**Calculated band gap, formation energy and mean nearest-neighbour distance for crystals that contain magnesium**

The following table gives calculated band gap, formation energy and mean nearest-neighbour distance for 10 crystals that contain magnesium. The calculations used PBE and were carried out with Quantum ESPRESSO 7.5.

<table>
<tr><th>crystal</th><th>band gap (eV)</th><th>formation energy (eV/atom)</th><th>mean nearest-neighbour distance (Å)</th></tr>
<tr><td>MgCo3C (Pm-3m)</td><td>0.000</td><td>−0.06</td><td>2.04</td></tr>
<tr><td>Ca3MgO4 (Pm-3m)</td><td>3.338</td><td>−2.78</td><td>2.36</td></tr>
<tr><td>LiMg2 (P6_3/mmc)</td><td>0.000</td><td>−0.04</td><td>3.06</td></tr>
<tr><td>MgTaO3 (cubic perovskite)</td><td>0.000</td><td>−2.23</td><td>2.17</td></tr>
<tr><td>MgNb2O6 (P4_2/mnm)</td><td>2.183</td><td>−2.71</td><td>2.00</td></tr>
<tr><td>MgNb2S6 (P4_2/mnm)</td><td>0.000</td><td>−0.86</td><td>2.42</td></tr>
<tr><td>Mg2SiO4 (I4/mmm)</td><td>3.603</td><td>−2.42</td><td>1.82</td></tr>
<tr><td>MgSnO2 (P4/nmm)</td><td>1.942</td><td>−1.65</td><td>2.16</td></tr>
<tr><td>MgSiAs2 (Pna2_1)</td><td>1.382</td><td>−0.31</td><td>2.43</td></tr>
<tr><td>MgTiCl3 (Cmcm)</td><td>0.000</td><td>−1.01</td><td>2.49</td></tr>
</table>

For the 5 crystals that contain oxygen, the band gap averages 2.213 eV. The other crystals average 0.276 eV. Crystals with a larger band gap tend to have a lower formation energy, although the relation is not strict. MgSiAs2 and MgTaO3 run against the tendency: with a band gap of 1.382 eV against 0.000 eV, MgSiAs2 has the larger band gap, whereas its formation energy, −0.31 eV/atom against −2.23 eV/atom, is higher.